**Table of effective hole mass and band gap for crystals that contain lead**

Calculations with GLLB-SC in GPAW 26.7.0 give the effective hole mass and band gap of 9 crystals that contain lead. The table collects the results. Each structure had first been relaxed with a different method, r2SCAN. The column for mean atomic mass is taken from the formula alone, not from the calculations.

| crystal | hole mass (mₑ) | band gap (eV) | mean atomic mass (u) |
|---|---|---|---|
| Ti2SnPbO6 (P4mm) | 0.611 | 1.9 | 51.8 |
| PbCl2 (rutile) | 1.264 | 5.2 | 92.7 |
| PbTiO3 (P4mm) | 0.606 | 3.2 | 60.6 |
| CaTiPb2O6 (P4mm) | 0.866 | 1.6 | 59.8 |
| HgPbSe2 (P3m1) | 0.630 | 1.0 | 141.4 |
| Zn2GePbP4 (I-4) | 0.145 | 0.9 | 66.8 |
| Si9Pb (I-4) | 0.227 | 0.9 | 46.0 |
| PbBrCl (Cmmm) | 1.080 | 4.5 | 107.5 |
| CsPbHCO3 (P-6m2) | 0.303 | 2.9 | 57.3 |

Among these crystals, the effective hole mass of PbCl2 is largest, namely 1.264 mₑ. That of Zn2GePbP4 is smallest, namely 0.145 mₑ. On the whole, the band gap is larger where the effective hole mass is larger. This is a tendency, not a law. CaTiPb2O6 is an exception. Its effective hole mass is larger than that of PbTiO3 (0.866 mₑ against 0.606 mₑ). Yet its band gap, 1.6 eV, is smaller than that of PbTiO3, 3.2 eV. Such calculations do not settle whether these crystals can all be made. Some have only been described on paper.